Calculated surface energy, ionisation energy and minimum direct gap of films with (100) faces

This table holds the surface energy, ionisation energy and minimum direct gap of 12 films with (100) faces. All values were computed in GPAW at the LDA level.

```
crystal          crystal structure    film  surface energy (J/m²)  ionisation energy (eV)  minimum direct gap (eV)
Li2Bi2Se3S(100)               Imm2  11.2 Å                    0.3                   5.022                      0.7
Al2InSb2As(100)              I-4m2   4.3 Å                    0.6                   5.044                      0.9
Ga2InSb3(100)                I-4m2   8.7 Å                    0.6                   4.682                      0.5
In3As2P(100)                    C2  18.9 Å                    0.7                   5.088                      0.5
Al2InAs3(100)                I-4m2   6.1 Å                    0.9                   5.307                      0.7
BeGaAgS3(100)                  P-1   9.7 Å                    1.0                   5.969                      0.7
Au4S3O3(100)                    C2   8.6 Å                    1.2                   6.158                      0.3
HfSnO4(100)                   Cmmm  10.1 Å                    1.3                   7.592                      1.3
InHO2(100)                  Pmn2_1   4.9 Å                    1.6                   6.349                      1.6
TiO2(100)                     Pbcn   6.8 Å                    1.6                   8.102                      2.6
ZnGeN2(100)                 Pna2_1   8.1 Å                    2.0                   5.764                      1.2
ZrO2(100)                 P4_2/nmc   5.3 Å                    2.0                   4.915                      2.6
```

The 5 crystals that contain oxygen have a mean minimum direct gap of 1.7 eV, the others one of 0.7 eV. Crystals with a higher surface energy mostly have a larger minimum direct gap as well, though not in every case. Au4S3O3(100) and Al2InSb2As(100) go the other way. Although the surface energy of Au4S3O3(100) is higher (1.2 J/m² versus 0.6 J/m²), its minimum direct gap of 0.3 eV is smaller than the 0.9 eV found for Al2InSb2As(100).